# A table of band gap and maximum atomic spin moment for crystals of space group R-3

The table lists band gap and maximum atomic spin moment for 13 crystals of space group R-3, calculated with PBE in Quantum ESPRESSO. The structures used here were not relaxed with the same method. They had been relaxed with PBEsol first. The mean atomic mass is listed for reference. It was not computed. It is fixed by the formula. Keep in mind that PBE tends to give band gaps smaller than measured values.

```
crystal     band gap (eV)  max. spin moment of an atom (μB)  mean atomic mass (u)
ZrMnO3              1.976                               4.0                    39
CaMnO3              1.722                               2.4                    29
BaNi2Bi2O8          0.000                               0.6                    62
MgMnO3              1.946                               2.4                    25
CrMo2N3             0.000                               0.9                    48
La2AlFeO6           0.280                               3.7                    46
AlRuBi2O6           0.000                               0.6                    64
MgMn4S6             0.000                               3.2                    40
TiMnO3              1.174                               3.8                    30
AlFeBi2O6           0.807                               3.8                    60
LiIrF6              0.000                               0.9                    39
FeCo3S8             0.000                               0.7                    41
Ba2LaIrO6           0.000                               0.8                    70
```

Now compare maximum atomic spin moment and band gap. Crystals with a larger maximum atomic spin moment mostly have a larger band gap as well. This is a tendency, not a strict rule. Here is a case that breaks the rule. AlFeBi2O6 has a maximum atomic spin moment of 3.8 μB, MgMnO3 one of 2.4 μB. So the maximum atomic spin moment is larger for AlFeBi2O6. Its band gap is 0.807 eV, though, and that is smaller than 1.946 eV for MgMnO3. We see the same kind of exception for La2AlFeO6 and CaMnO3. The maximum atomic spin moment is larger for La2AlFeO6 (3.7 μB) than for CaMnO3 (2.4 μB). The band gap does not follow. It is smaller for La2AlFeO6 (0.280 eV) than for CaMnO3 (1.722 eV).